We calculate the work function, surface energy and mean nearest-neighbour distance of 10 films that contain cobalt with PBEsol, using the unnamed code, and collect the results in the table below.

\begin{tabular}{lrrrrr}
\hline
crystal & crystal structure & film & work function (eV) & surface energy (J/m²) & mean nearest-neighbour distance (Å) \\
\hline
FeCo2(11-20) & P-6m2 & 4.9 Å & 4.4 & 2.723 & 2.36 \\
CoB(100) & Pnma & 10.2 Å & 4.4 & 3.533 & 1.93 \\
Co2Ni2Cu(10-11) & R-3m & 4.2 Å & 4.8 & 2.664 & 2.33 \\
Al2CoAg(110) & P4/mmm & 6.0 Å & 4.8 & 1.672 & 2.51 \\
Mn2CoIrGe2(11-20) & P-6m2 & 6.2 Å & 4.8 & 1.752 & 2.46 \\
Co3Ni2Ir(10-10) & P-3m1 & 6.6 Å & 4.9 & 2.691 & 2.40 \\
Co2Rh(10-10) & P-3m1 & 4.5 Å & 5.0 & 2.473 & 2.42 \\
Fe4CoPt5(110) & P4/mmm & 3.8 Å & 5.2 & 2.476 & 2.53 \\
CoNiRu2(110) & Pmmm & 4.2 Å & 5.2 & 2.389 & 2.44 \\
CoNiB2(100) & Pmn2\_1 & 4.5 Å & 5.3 & 3.155 & 1.91 \\
\hline
\end{tabular}

Crystals with a higher surface energy mostly have a smaller mean nearest-neighbour distance. A comparison of Fe4CoPt5(110) and Mn2CoIrGe2(11-20) runs against this tendency. Fe4CoPt5(110) has the higher surface energy of the two (2.476 J/m² against 1.752 J/m²), while its mean nearest-neighbour distance (2.53 Å) is larger than that of Mn2CoIrGe2(11-20) (2.46 Å). The largest value of the mean nearest-neighbour distance belongs to Fe4CoPt5(110) (2.53 Å) and the smallest to CoNiB2(100) (1.91 Å).